## Results for crystals of four elements: density and minimum direct gap

We calculated the density and minimum direct gap of 8 crystals of four elements with PBEsol, using VASP 6.6.1. The results are collected in the table.

\begin{tabular}{lrrr}
\hline
crystal & structure & density (g/cm³) & minimum direct gap (eV) \\
\hline
Ba3ZrHf2O9 & P-3m1 & 7.7 & 3.559 \\
Sr2ZnWO6 & P2\_1/c & 6.9 & 3.154 \\
CaScTlN2 & R3m & 6.8 & 1.985 \\
NaLaTa2O7 & I-4m2 & 6.6 & 2.444 \\
Mg3Hg3Te5Se & P3m1 & 5.9 & 0.252 \\
GaInBi2S6 & P-6m2 & 5.4 & 0.746 \\
Al2Ga5InP8 & Cm & 3.8 & 1.191 \\
K3BaSe2I & P4/mmm & 3.1 & 1.018 \\
\hline
\end{tabular}

Crystals with a higher density mostly had a larger minimum direct gap as well, though not in every case. Comparing Mg3Hg3Te5Se with Al2Ga5InP8 gave an exception. Mg3Hg3Te5Se had a higher density, 5.9 g/cm³ against 3.8 g/cm³, and still a minimum direct gap that was smaller, 0.252 eV against 1.191 eV. For the 3 crystals that contain oxygen, the mean density came to 7.1 g/cm³, compared with 5.0 g/cm³ for the others. Ba3ZrHf2O9 came out with the highest density, 7.7 g/cm³, while K3BaSe2I had the lowest density, 3.1 g/cm³.